Films that contain caesium compared by band gap, electron affinity and ionisation energy

Below are band gap, electron affinity and ionisation energy of 9 films that contain caesium, calculated with r2SCAN using VASP 6.6.1. All structures had been relaxed with PBEsol before these runs.

| crystal | crystal structure | film | band gap (eV) | electron affinity (eV) | ionisation energy (eV) |
|---|---|---|---|---|---|
| Cs2SnI6(111) | Fm-3m | 13.3 Å | 0.570 | 5.30 | 5.867 |
| Cs2SnBrCl5(100) | I4mm | 3.7 Å | 3.304 | 3.84 | 7.147 |
| CsPbI3(010) | Pnma | 7.1 Å | 2.841 | 3.25 | 6.092 |
| CsTlICl(110) | P4mm | 10.2 Å | 3.183 | 1.87 | 5.052 |
| Cs5Sr2Sb3(100) | I4/mmm | 11.7 Å | 0.380 | 1.61 | 1.993 |
| CsKS(110) | half-Heusler | 8.2 Å | 2.098 | 1.25 | 3.349 |
| CsI(001) | rock salt | 11.4 Å | 4.626 | 1.06 | 5.691 |
| Cs2PtC2(11-20) | P-3m1 | 11.2 Å | 1.175 | 0.72 | 1.894 |
| CsHF2(100) | I4/mcm | 12.2 Å | 7.245 | 0.72 | 7.964 |

CsHF2(100) tops the table in band gap with 7.245 eV, while Cs5Sr2Sb3(100) sits at the bottom with 0.380 eV. Where the ionisation energy is higher, the band gap is mostly larger as well. Compare Cs2SnI6(111) and CsTlICl(110): the ionisation energy of Cs2SnI6(111) is higher (5.867 eV against 5.052 eV), while its band gap is smaller (0.570 eV against 3.183 eV).